Each of the 10 crystals of four elements in the table was calculated with PBE in the unnamed plane-wave code, and the table gives the resulting maximum zone-centre phonon frequency without LO shift and shear modulus.

```
crystal     structure  max. phonon at Γ, no LO shift (cm⁻¹)  shear modulus (GPa)
TiNbV2O8         C2/m                                   713                 98.2
Sc2AlInO6          R3                                   628                 78.0
Mg2PbSe2S       P-3m1                                   298                 32.2
MnGa2FeF10       C2/m                                   580                 33.3
Y2ScInN4         R-3m                                   567                 98.7
Li2ZnSeO       P4/mmm                                   484                 45.3
Sr2HfTiO6        Amm2                                   748                 70.8
AlGaIn2Se6         R3                                   262                 19.5
ScAlIn2N4          Cm                                   630                 58.3
Ag4GeCS6           Cm                                   924                  7.3
```

In maximum zone-centre phonon frequency without LO shift, the table spans from AlGaIn2Se6, at 262 cm⁻¹, up to Ag4GeCS6, at 924 cm⁻¹. In this table, maximum zone-centre phonon frequency without LO shift and shear modulus show no clear relation to each other. Averaged over the 3 crystals that contain selenium, the maximum zone-centre phonon frequency without LO shift is 348 cm⁻¹, while the remaining crystals average 684 cm⁻¹.